This table gathers calculated values of the minimum optical phonon frequency and mean nearest-neighbour distance for 13 crystals of space group Cmc2_1. All of them come from SevenNet-l3i5 calculations run in SevenNet 0.13.0.

```
crystal,min. optical phonon at Γ (cm⁻¹),mean nearest-neighbour distance (Å)
Cu2SiO3,58,1.721
Ga2InSb3,38,2.716
GePbO2,-119,2.016
Ag2SiSe3,21,2.403
SiAs2O5,68,1.737
CuGeO2,43,1.899
Cu2SiS3,67,2.183
BaSrCdP2,60,2.873
LuTaO4,65,2.006
Li4TiS3O,36,2.094
SiSb2O5,-33,1.831
InB2N3,59,1.668
La2Si2O7,-131,1.856
```

Within this set of crystals, the minimum optical phonon frequency does not depend on the mean nearest-neighbour distance in any evident manner. The highest minimum optical phonon frequency in this set belongs to SiAs2O5 (68 cm⁻¹), and the lowest minimum optical phonon frequency belongs to La2Si2O7 (-131 cm⁻¹). The phonon frequencies are tabulated with imaginary values shown as negative, and a structure with any such value is not stable in the form that was calculated.